Current results on extinction coefficient at 193 nm, refractive index at 193 nm, extinction coefficient at 589 nm and refractive index at 589 nm for crystals of three elements

Below are the extinction coefficient at 193 nm, refractive index at 193 nm, extinction coefficient at 589 nm and refractive index at 589 nm for 12 crystals of three elements. I obtained every value from r2SCAN (shifted to the HSEsol gap) calculations run in VASP.

```
crystal                    extinction coefficient at 193 nm  refractive index at 193 nm  extinction coefficient at 589 nm  refractive index at 589 nm
Mg2ZnAs2 (P3m1)                                         2.7                        1.23                               0.2                       3.984
Mg2HgAs2 (P3m1)                                         2.5                        1.11                               1.5                       4.370
TiGeO3 (cubic perovskite)                               2.5                        2.26                               0.0                       2.969
GeSnO3 (cubic perovskite)                               2.4                        1.33                               0.0                       2.579
GeSiO3 (cubic perovskite)                               2.1                        2.32                               0.0                       2.511
ZrGeO3 (cubic perovskite)                               2.0                        1.74                               0.0                       2.828
HfGeO3 (cubic perovskite)                               1.8                        1.71                               0.0                       2.768
Ge3Te2Se (I4/mmm)                                       1.3                        1.04                               6.7                       4.360
Pb3Te2Se (I4/mmm)                                       1.2                        1.25                               3.0                       6.556
Mn3WO6 (R-3)                                            1.0                        2.33                               0.0                       2.606
AlCuS2 (I-42d)                                          1.0                        2.27                               0.0                       2.473
Mn3TeO6 (R-3)                                           0.3                        2.23                               0.0                       2.013
```

I see a general tendency for a higher extinction coefficient at 589 nm to go with a lower refractive index at 193 nm. I note an exception in Pb3Te2Se compared with Mg2ZnAs2: its extinction coefficient at 589 nm is higher (3.0 versus 0.2), while its refractive index at 193 nm is higher (1.25 versus 1.23). Averaged over the 7 crystals that contain oxygen, the refractive index at 193 nm is 1.99. For the rest it is 1.38.